A table of density and lattice parameter a for crystals of space group I4/mmm that contain oxygen

The table below collects the density and lattice parameter a for 12 crystals of space group I4/mmm that contain oxygen, computed with PBE+D3(BJ) in Quantum ESPRESSO. The mean atomic mass column isn't a calculated result, since it simply follows from the formula.

| crystal | mean atomic mass (u) | density (g/cm³) | a (Å) |
|---|---|---|---|
| CaO2 | 24 | 3.28 | 3.2679 |
| SrO2 | 40 | 4.72 | 3.5390 |
| Sr2MgCu2Bi2O8 | 58 | 7.01 | 3.6922 |
| Sr2CaCu2Bi2O8 | 59 | 6.88 | 3.7272 |
| Sr2CdCu2Bi2O8 | 64 | 7.43 | 3.7276 |
| BaO2 | 56 | 5.58 | 3.8231 |
| Ca2CuBr2O2 | 48 | 4.44 | 3.8606 |
| Bi2SeO2 | 106 | 9.54 | 3.8882 |
| Sr2CuBr2O2 | 62 | 5.29 | 3.9865 |
| Sr2CuI2O2 | 75 | 5.51 | 4.0292 |
| Zn3Pb2P2O2 | 78 | 7.91 | 4.0520 |
| Sr4As2O | 74 | 4.55 | 4.8174 |

Of all the crystals here, Bi2SeO2 gives the highest density, 9.54 g/cm³, and CaO2 the lowest density, 3.28 g/cm³. There's a trend here: go to a higher mean atomic mass and the density tends to be higher too. One exception is Sr4As2O against Sr2MgCu2Bi2O8: Sr4As2O has the higher mean atomic mass (74 u against 58 u), yet its density is lower, 4.55 g/cm³ against 7.01 g/cm³. Look at the volumes per atom, 26.916 Å³ for Sr4As2O and 13.783 Å³ for Sr2MgCu2Bi2O8. Density is mean atomic mass over that volume, so the extra room in Sr4As2O outweighs its heavier atoms and makes it the less dense crystal. A further pair goes against the trend. Comparing Sr2CuBr2O2 with BaO2, the mean atomic mass is 62 u against 56 u, so Sr2CuBr2O2 has the higher mean atomic mass, while its density comes out lower: 5.29 g/cm³ against 5.58 g/cm³. Even with heavier atoms, Sr2CuBr2O2 comes out less dense than BaO2. Its atoms take up more room (19.323 Å³ against 16.792 Å³), and with density being mean atomic mass over volume per atom, that is what does it.